The following values of the Fermi velocities refer to 7 crystals that contain niobium and were obtained from vdW-DF-cx calculations performed with SIESTA 5.4.2. The calculations start from structures that had already been relaxed at the r2SCAN level. The column giving the mean atomic mass follows from the formula and therefore carries no computational uncertainty.

```
crystal         mean Fermi velocity (×10⁵ m/s)  mean atomic mass (u)
NbAl3 (I4/mmm)                           2.879                  43.5
Nb2SiC (R-3m)                            4.431                  56.5
NbNi3 (I4/mmm)                           3.974                  67.2
Nb2Mo (I4/mmm)                           5.427                  93.9
NbMo (Cmmm)                              7.628                  94.4
TaNb (Cmmm)                              5.278                 136.9
NbW (Cmmm)                               7.561                 138.4
```

With 7.628 ×10⁵ m/s, NbMo shows the highest Fermi velocity of the set, while NbAl3, with 2.879 ×10⁵ m/s, shows the lowest. The Fermi velocity and the mean atomic mass tend to increase together: where the Fermi velocity is higher, the mean atomic mass is mostly higher too. The tendency does not hold for Nb2SiC and NbNi3. With a Fermi velocity of 4.431 ×10⁵ m/s, Nb2SiC exceeds NbNi3 (3.974 ×10⁵ m/s) in this respect, but its mean atomic mass of 56.5 u is lower than that of NbNi3, which is 67.2 u. For NbMo and NbW the Fermi velocity is nearly identical (7.628 ×10⁵ m/s and 7.561 ×10⁵ m/s), while the mean atomic mass differs noticeably (94.4 u and 138.4 u).